A table of outward shift of the neighbours, defect formation energy and maximum shift of a host atom for point defects in crystals that contain gallium

For 10 point defects in crystals that contain gallium, the outward shift of the neighbours, defect formation energy and maximum shift of a host atom were calculated with PET-OMAD-S+D3(BJ), using UPET. The results are gathered in the table below.

| crystal | crystal structure | defect | mean outward shift of neighbours (Å) | defect formation energy (eV) | max. shift of a host atom (Å) |
|---|---|---|---|---|---|
| GaInN2 | R3m | In-on-Ga antisite, cell of 28 atoms | 0.16 | 0.95 | 0.16 |
| GaInS2 | P-3m1 | S-on-Ga antisite, +0.75% biaxial strain in the (0001) plane, cell of 32 atoms | 0.14 | 1.81 | 0.61 |
| GaCuSe2 | I-42d | Ga-on-Cu antisite, cell of 32 atoms | 0.09 | 1.21 | 0.13 |
| Ga2AsP | R3m | As-on-P antisite, cell of 28 atoms | 0.07 | 0.19 | 0.07 |
| AlGa6P4N3 | R3m | Al-on-Ga antisite (site 2 of 6), cell of 42 atoms | 0.01 | -0.20 | 0.03 |
| AlGa2As3 | Cm | Ga-on-Al antisite (site 1 of 2), cell of 24 atoms | 0.00 | 0.18 | 0.00 |
| Ga3AlAs4 | P3m1 | Ga-on-Al antisite, cell of 32 atoms | 0.00 | 0.19 | 0.00 |
| GaSe | R3m | Se vacancy (site 1 of 2), −1.5% biaxial strain in the (0001) plane, cell of 27 atoms | -0.38 | 2.67 | 0.43 |
| Al3Ga2Sb5 | R3m | Al vacancy (site 1 of 3), cell of 29 atoms | -0.40 | 2.20 | 0.64 |
| Ga2SbAs | P-4m2 | As vacancy, cell of 31 atoms | -0.52 | 2.72 | 0.58 |

Crystals with a larger maximum shift of a host atom tend to have a higher defect formation energy as well. An exception is the S-on-Ga antisite in GaInS2. Its maximum shift of a host atom (0.61 Å) is larger than that of the Se vacancy in GaSe (0.43 Å), while its defect formation energy (1.81 eV) is lower than that of the Se vacancy in GaSe (2.67 eV). A further exception is the Al vacancy in Al3Ga2Sb5 compared with the As vacancy in Ga2SbAs: its maximum shift of a host atom is larger (0.64 Å against 0.58 Å), yet its defect formation energy is lower (2.20 eV against 2.72 eV).

All defects here carry no charge. Their energies are given for atoms exchanged with the pure elements.